### Calculated maximum zone-centre phonon frequency without LO shift and volume per atom of crystals that contain aluminium

The table below lists the maximum zone-centre phonon frequency without LO shift and volume per atom of 11 crystals that contain aluminium, all calculated with PET-OMat-S in UPET 0.3.1.

| crystal | structure | max. phonon at Γ, no LO shift (cm⁻¹) | volume per atom (Å³) |
|---|---|---|---|
| Al7As6P | Imm2 | 419.79 | 23.1 |
| Al5As3P2 | Imm2 | 424.25 | 22.4 |
| AlSbSe2O2 | Cmmm | 748.77 | 17.5 |
| TiAlAg6 | Pmm2 | 200.37 | 17.2 |
| TaNbAl2 | Heusler | 290.93 | 16.8 |
| TiAl | WC type | 349.90 | 16.6 |
| AlGaIn2AsN3 | Cm | 624.87 | 15.9 |
| AlFe2Mo | Heusler | 338.21 | 12.5 |
| Al3Fe5 | Cmmm | 388.95 | 11.6 |
| YAlO3 | R-3c | 739.49 | 10.4 |
| LaAl2FeO6 | I-42m | 744.81 | 10.3 |

Of all the entries, Al7As6P reaches the largest volume per atom and LaAl2FeO6 the smallest volume per atom, at 23.1 Å³ and 10.3 Å³ respectively. Here, maximum zone-centre phonon frequency without LO shift and volume per atom vary without any clear connection between them. AlSbSe2O2 and YAlO3 have nearly the same maximum zone-centre phonon frequency without LO shift, 748.77 cm⁻¹ and 739.49 cm⁻¹, but clearly different volume per atom, 17.5 Å³ and 10.4 Å³. A mean volume per atom of 20.5 Å³ is found for the 3 crystals that contain arsenic, compared with 14.1 Å³ for the others.